Below are 18 point defects in crystals that contain silicon, each with its defect formation energy and density of states near the Fermi level as calculated with PBEsol in Quantum ESPRESSO.

```
crystal     crystal structure                                                       defect  defect formation energy (eV)  DOS within 0.4 eV of the Fermi level (states/eV per atom)
HfSi                     Pnma                            Hf interstitial, cell of 33 atoms                         6.864                                                       0.39
WMoSi2C4                 P3m1                   Si vacancy (site 2 of 2), cell of 31 atoms                         6.537                                                       0.42
Si5C3                      Pm                   Si vacancy (site 2 of 5), cell of 31 atoms                         3.319                                                       0.19
NbSi2                  I4/mmm                                 Si vacancy, cell of 26 atoms                         3.229                                                       0.42
W2MoSi6                  Fmmm    Si vacancy (next to 3 Mo, 5 Si and 2 W), cell of 26 atoms                         3.065                                                       0.34
CoNi3Si8                 Cmmm                   Ni vacancy (site 2 of 2), cell of 23 atoms                         2.585                                                       0.25
LaRhSi3                  I4mm                            Si interstitial, cell of 26 atoms                         2.495                                                       0.35
NbAlSiC                   R3m                                 Si vacancy, cell of 27 atoms                         1.933                                                       0.33
NiSi                    P2_13                                 Ni vacancy, cell of 31 atoms                         1.153                                                       0.38
Si                   I4_1/amd                                 Si vacancy, cell of 31 atoms                         1.134                                                       0.35
Pd4SiGe                   P-6            Ge-on-Si antisite (site 2 of 2), cell of 36 atoms                         0.703                                                       0.22
Si2Ge3C                    Cm            Ge-on-Si antisite (next to 2 C), cell of 36 atoms                         0.239                                                       0.10
CaLi4MgSi2                R3m  Ca-on-Li antisite (next to 3 Li and 3 Si), cell of 32 atoms                         0.164                                                       0.20
CaSi2                    R-3m                   Si vacancy (site 1 of 2), cell of 23 atoms                         0.156                                                       0.26
SiGe3Sn4                 P3m1                                 Si vacancy, cell of 31 atoms                        -0.002                                                       0.26
CoNiSi4                  R-3m                          Co-on-Ni antisite, cell of 24 atoms                        -0.298                                                       0.22
Si3Sn2                    R3m            Sn-on-Si antisite (site 6 of 6), cell of 30 atoms                        -0.675                                                       0.14
Si3Ge3C2                 P3m1                   Ge vacancy (next to 1 C), cell of 31 atoms                        -0.924                                                       0.15
```

The 4 crystals that contain germanium have a mean density of states near the Fermi level of 0.18 states/eV per atom. The others average 0.30 states/eV per atom. Crystals with a higher defect formation energy mostly have a higher density of states near the Fermi level too. The Si vacancy in Si5C3 and the Si vacancy in Si go against this. The Si vacancy in Si5C3 has the higher defect formation energy, 3.319 eV to 1.134 eV, while its density of states near the Fermi level of 0.19 states/eV per atom is lower than the 0.35 states/eV per atom of the Si vacancy in Si. All defects here are neutral. Their energies assume atoms are exchanged with the pure elements.